### Calculated minimum optical phonon frequency, elastic constant C44 and maximum zone-centre phonon frequency without LO shift for crystals of space group I4/mmm that contain nitrogen

The table lists the minimum optical phonon frequency, elastic constant C44 and maximum zone-centre phonon frequency without LO shift of 9 crystals of space group I4/mmm that contain nitrogen. All values were calculated with PBE in the unnamed code.

| crystal | min. optical phonon at Γ (cm⁻¹) | C44 (GPa) | max. phonon at Γ, no LO shift (cm⁻¹) |
|---|---|---|---|
| Sc4GaN5 | -69 | 156.0 | 674.5 |
| W2MoN3 | -102 | 123.9 | 621.1 |
| Sc4InN5 | 109 | 144.2 | 617.3 |
| Y2ScGaN4 | -217 | 120.5 | 545.2 |
| YAlIn2N4 | -296 | 135.1 | 578.1 |
| Y2Sc3N5 | 44 | 140.2 | 624.8 |
| Sc4AlN5 | -91 | 172.8 | 743.2 |
| Hf3CN2 | 125 | 160.5 | 562.9 |
| Sc2AlN3 | 69 | 178.0 | 699.6 |

There is a positive tendency. Where the elastic constant C44 is higher, the maximum zone-centre phonon frequency without LO shift is mostly higher too. Compare Hf3CN2 and W2MoN3. The elastic constant C44 of Hf3CN2 is higher: 160.5 GPa against 123.9 GPa. But its maximum zone-centre phonon frequency without LO shift is lower: 562.9 cm⁻¹ against 621.1 cm⁻¹. The mean elastic constant C44 is 131.9 GPa for the 3 crystals that contain yttrium, and 155.9 GPa for the rest. One element moves down its group in the series Sc4AlN5 172.8 GPa, Sc4GaN5 156.0 GPa, Sc4InN5 144.2 GPa. The elastic constant C44 decreases at every step. Sc2AlN3 has the highest elastic constant C44 in the table, 178.0 GPa. Y2ScGaN4 has the lowest elastic constant C44, 120.5 GPa.

Negative values in the table are imaginary frequencies. Where one appears, the structure is not stable as given.